# Calculated band gaps of crystals of space group Cmc2_1

Calculations with SCAN in VASP 6.6.1 gave the band gaps shown here. The table contains 14 crystals of space group Cmc2_1. The crystal structures had been relaxed with PBEsol before these calculations. The mean atomic mass follows directly from the formula of each crystal.

| crystal | band gap (eV) | mean atomic mass (u) |
|---|---|---|
| Si3N2O3 | 3.7 | 20.0 |
| Pb3IF5 | 3.4 | 93.7 |
| Si3GeC2 | 0.0 | 30.2 |
| Al3As2P | 2.1 | 43.6 |
| Ti2SN2 | 1.6 | 31.2 |
| Ba2Nb2O7 | 3.0 | 52.0 |
| Ge3N2O3 | 1.7 | 36.7 |
| BaPb2Sb2 | 0.0 | 159.1 |
| Sr2Nb2O7 | 3.1 | 43.0 |
| BaCa2Sb2 | 0.4 | 92.2 |
| Al3Sb2P | 1.5 | 59.2 |
| B3P2N | 1.9 | 18.1 |
| Nb3N2O3 | 0.0 | 44.3 |
| Ca2Nb2O7 | 3.4 | 34.4 |

In the series Ca2Nb2O7 3.4 eV, Sr2Nb2O7 3.1 eV, Ba2Nb2O7 3.0 eV, only one element changes, moving down its group. The band gap decreases every time. These data show no clear dependence of the band gap on the mean atomic mass. The mean band gap is 0.6 eV for the 3 crystals that contain antimony. It is 2.2 eV for the remaining crystals. Al3As2P and Nb3N2O3 agree closely in mean atomic mass, with 43.6 u and 44.3 u. They differ clearly in band gap, with 2.1 eV and 0.0 eV.